### Results for crystals that contain fluorine: formation energy and band gap on the k-point mesh

Listed below are the formation energy and band gap on the k-point mesh of 16 crystals that contain fluorine. The numbers come from calculations with PBE+U as the method and VASP 6.6.1 as the code. A gap below 0.1 eV counts as zero.

| crystal | formation energy (eV/atom) | gap on the k-point mesh (eV) |
|---|---|---|
| Hf2MnTlF11 (C2/m) | -3.660 | 4.6 |
| LiZnCrF6 (P-31c) | -2.943 | 3.9 |
| BaInNiF7 (C2/c) | -3.081 | 3.5 |
| K2VOF5 (C2/c) | -2.982 | 3.3 |
| EuAlClF4 (Pmmn) | -3.683 | 2.8 |
| RbZn3CoF9 (P1) | -2.585 | 2.7 |
| CrAgPbF6 (P-31c) | -2.536 | 2.6 |
| CrTl2AgF6 (Fm-3m) | -2.325 | 2.5 |
| Rb2Cr3TlF12 (R-3m) | -2.983 | 2.4 |
| VNiF5 (C2/c) | -2.788 | 2.4 |
| MnTl4F7 (I-4m2) | -2.214 | 1.7 |
| NaMnHg2F7 (Imma) | -2.218 | 1.1 |
| RbK2CrF7 (P4/mbm) | -2.966 | 0.8 |
| RbCoPdF5 (Imma) | -2.106 | 0.4 |
| FeCu2F5 (C2/c) | -1.948 | 0.0 |
| ZnNiAg2F7 (Imma) | -1.952 | 0.0 |

Crystals with a larger band gap on the k-point mesh tend to have a lower formation energy. Compare CrTl2AgF6 with RbK2CrF7: although CrTl2AgF6 has the larger band gap on the k-point mesh, 2.5 eV as opposed to 0.8 eV, its formation energy (-2.325 eV/atom) is higher than that of RbK2CrF7 (-2.966 eV/atom).